## Density of states near the Fermi level and work function of films that contain molybdenum

In this exercise we look at 6 films that contain molybdenum. Their density of states near the Fermi level and work function were calculated with BLYP, using Quantum ESPRESSO, and are listed in the table. Structures were not relaxed with the method used here but earlier, with PBEsol.

| crystal | crystal structure | film | DOS within 0.2 eV of the Fermi level (states/eV per atom) | work function (eV) |
|---|---|---|---|---|
| TiMoN2(10-10) | P-3m1 | 9.8 Å | 0.5 | 3.928 |
| WMoSi4(010) | Cmmm | 15.6 Å | 0.3 | 4.119 |
| TiTa2Mo3(010) | – | 14 Å, Ti at the surface | 1.0 | 4.100 |
| Ta2WMo3(010) | – | 14 Å, W at the surface | 0.7 | 4.240 |
| TaMo(010) | – | 14 Å, Ta at the surface | 0.8 | 4.263 |
| Ta2NbMo3(010) | – | 14 Å, Nb at the surface | 0.8 | 4.169 |

Sorting by density of states near the Fermi level does not bring the work function into any recognisable order for this set. TaMo(010) has the largest work function in the table, 4.263 eV, and TiMoN2(10-10) the smallest, 3.928 eV.